## Crystals that contain tin and their calculated volume per atom, density of states near the Fermi level and formation energy

Listed below are the calculated volume per atom, density of states near the Fermi level and formation energy of 12 crystals that contain tin. All values come from SCAN calculations carried out in VASP.

| crystal | volume per atom (Å³) | DOS within 0.2 eV of the Fermi level (states/eV per atom) | formation energy (eV/atom) |
|---|---|---|---|
| Ge9Sn (Imm2) | 24.06 | 0.0 | 0.02 |
| Si5Sn2Pb (Cmm2) | 25.26 | 0.0 | 0.23 |
| Ge3Sn (P3m1) | 25.85 | 0.1 | 0.08 |
| Si3GeSn2 (P3m1) | 24.79 | 0.2 | 0.19 |
| MgAgAuSn (F-43m) | 18.73 | 0.3 | −0.24 |
| Pd2Pt2GeSn (Pmmm) | 17.46 | 0.3 | −0.49 |
| CuSn (NiAs type) | 18.30 | 0.3 | −0.02 |
| NiAuSn4 (P4/mmm) | 22.12 | 0.4 | −0.14 |
| NiAuSnSb (P3m1) | 19.42 | 0.4 | −0.25 |
| Ni2AgSn (Heusler) | 14.13 | 0.5 | 0.00 |
| LiNi2Sn (Heusler) | 12.91 | 0.6 | −0.26 |
| SnSb (zinc blende) | 39.22 | 1.0 | 0.25 |

- In most cases, the crystals with a larger volume per atom are also those with a higher formation energy.
- One exception concerns NiAuSnSb and Ni2AgSn. The volume per atom is larger for NiAuSnSb (19.42 Å³) than for Ni2AgSn (14.13 Å³), while the formation energy of NiAuSnSb, at −0.25 eV/atom, is lower than that of Ni2AgSn, at 0.00 eV/atom.
- The volume per atom ranges from 12.91 Å³ for LiNi2Sn to 39.22 Å³ for SnSb.
- Separating the 4 crystals that contain nickel from the rest gives a mean volume per atom of 17.14 Å³ for the former and 24.21 Å³ for the latter.